**Computed band gaps of selected crystals that contain iodine**

We calculated the band gaps of 7 crystals that contain iodine with r2SCAN, using GPAW. The results are collected in the table. Mind that the mean atomic mass is not calculated here. It is fixed by the chemical formula.

| crystal | band gap (eV) | mean atomic mass (u) |
|---|---|---|
| PdPtAsI (P3m1) | 0.000 | 125.8 |
| CuI (Cmcm) | 0.514 | 95.2 |
| CsGeI3 (P4/mbm) | 0.591 | 117.2 |
| Cs3Sn2PbI9 (P-3m1) | 0.818 | 132.4 |
| CsSbI4 (Cmmm) | 1.700 | 127.0 |
| Cs6IClO2 (P-6m2) | 2.179 | 99.2 |
| Rb2AgI3 (P-3m1) | 2.958 | 109.9 |

Of the crystals in the table, Rb2AgI3 has the largest band gap (2.958 eV) and PdPtAsI the smallest (0.000 eV). We see no clear connection between the band gap and the mean atomic mass of these crystals.